We calculate the density, maximum zone-centre phonon frequency without LO shift and minimum optical phonon frequency of 10 crystals of three elements with SevenNet-l3i5, using SevenNet, and collect the values in the table below.

```
crystal    structure  density (g/cm³)  max. phonon at Γ, no LO shift (cm⁻¹)  min. optical phonon at Γ (cm⁻¹)
Sr3MgO         Pm-3m             3.24                                   168                             81.9
Si4SnC5          R3m             4.17                                   887                             96.5
HfSi3Se8        C2/m             5.45                                   364                           −107.6
AlAuS2         I-42d             5.53                                   405                            −42.2
GaInSe3         R-3c             5.57                                   221                            −79.9
CrAgO2          R-3m             6.30                                   571                             87.9
Co5Si3Ge2     P4/mmm             7.60                                   337                            −47.6
Lu2Pb2O7        C2/m             7.79                                   713                           −122.6
Ni2Cu3Rh3       R-3m            10.08                                   209                             46.6
Lu3InN         Pm-3m            10.55                                   322                             80.0
```

The density ranges from 3.24 g/cm³ for Sr3MgO to 10.55 g/cm³ for Lu3InN. We find no clear link between the density and the minimum optical phonon frequency in this set. The table lists negative phonon frequencies where they occur. A negative value stands for an imaginary frequency, and an imaginary frequency means the structure is not stable in this form.